Calculated quantities: degree of spin polarisation near the Fermi level and formation energy. Set: 8 crystals of three elements. Method: PBE+D3(BJ). Program: the unnamed code. Mean atomic masses are obtained from the formulas, not from the calculations.

| crystal | structure | degree of spin polarisation (%) | mean atomic mass (u) | formation energy (eV/atom) |
|---|---|---|---|---|
| ScVF6 | P-31m | 100 | 26 | -3.130 |
| ScVCl6 | P-31m | 100 | 39 | -1.738 |
| ScVBr6 | P-31m | 100 | 72 | -1.478 |
| ScVI6 | P-31m | 100 | 107 | -1.154 |
| TiReS4 | P-6m2 | 36 | 60 | -0.864 |
| V2TeS3 | P3m1 | 45 | 54 | -0.805 |
| VWSe4 | P-6m2 | 31 | 92 | -0.627 |
| VPtSe4 | P-3m1 | 77 | 94 | -0.477 |

On the whole, formation energy decreases as degree of spin polarisation near the Fermi level increases. Entries with a higher degree of spin polarisation near the Fermi level mostly show a lower formation energy. The tendency does not hold for VPtSe4 compared with TiReS4. Although the degree of spin polarisation near the Fermi level of VPtSe4 is higher (77 % against 36 %), its formation energy, -0.477 eV/atom, is higher than the -0.864 eV/atom of TiReS4. Mean degree of spin polarisation near the Fermi level: 100 % for the 4 crystals that contain scandium, 47 % for the remaining crystals.